Results for ruthenium-doped crystals: gap between filled and empty levels and substitution energy

In the table below are the gap between filled and empty levels and substitution energy of 21 ruthenium-doped crystals. These values were not taken from elsewhere but calculated by us with r2SCAN in VASP 6.6.1.

```
crystal	crystal structure	defect	gap between filled and empty levels (eV)	substitution energy (eV)
InP	wurtzite	Ru-doped, cell of 48 atoms	0.000	1.892
GaCuSe2	I-42d	Ru-doped, cell of 32 atoms	0.000	2.439
In2AsP	R3m	Ru-doped, cell of 28 atoms	0.000	1.921
ZnTe	zinc blende	Ru-doped, cell of 32 atoms	0.000	2.938
LiTaO3	R3c	Ru-doped, cell of 40 atoms	0.000	5.870
Cu2ZnSnS4	I-42m	Ru-doped, cell of 40 atoms	0.000	2.801
GaN	zinc blende	Ru-doped, cell of 32 atoms	0.000	4.773
AlGa2InAs4	R3m	Ru-doped, cell of 48 atoms	0.000	2.239
GaInP2	Cm	Ru-doped, cell of 32 atoms	0.029	1.706
Cu2O	Pn-3m	Ru-doped, cell of 24 atoms	0.060	1.897
CuSbS2	Pnma	Ru-doped, cell of 32 atoms	0.134	1.888
PbSe	rock salt	Ru-doped, cell of 54 atoms	0.222	2.998
Re2MoSe4	P1	Ru-doped, cell of 28 atoms	0.271	0.728
Cu2ZnSnSe4	I-4	Ru-doped, cell of 32 atoms	0.379	1.482
MgRh2O4	spinel	Ru-doped, cell of 28 atoms	0.538	0.293
Ta3N5	Cmcm	Ru-doped, cell of 48 atoms	0.562	5.984
YTaO4	P2/c	Ru-doped, cell of 24 atoms	1.219	7.823
KNbO3	Amm2	Ru-doped, cell of 40 atoms	1.295	7.135
MgTa2O6	P4_2/mnm	Ru-doped, cell of 36 atoms	1.340	7.512
HfSiO4	I4_1/amd	Ru-doped, cell of 48 atoms	1.375	11.152
SrCaOsH6	F-43m	Ru-doped, cell of 36 atoms	2.762	-0.105
```

The substitution energy ranges from -0.105 eV for Ru-doped SrCaOsH6 up to 11.152 eV for Ru-doped HfSiO4. As far as this table shows, the substitution energy and the gap between filled and empty levels vary independently of each other. The defects are taken to be neutral, and the energies quoted assume that atoms are exchanged with the pure elements.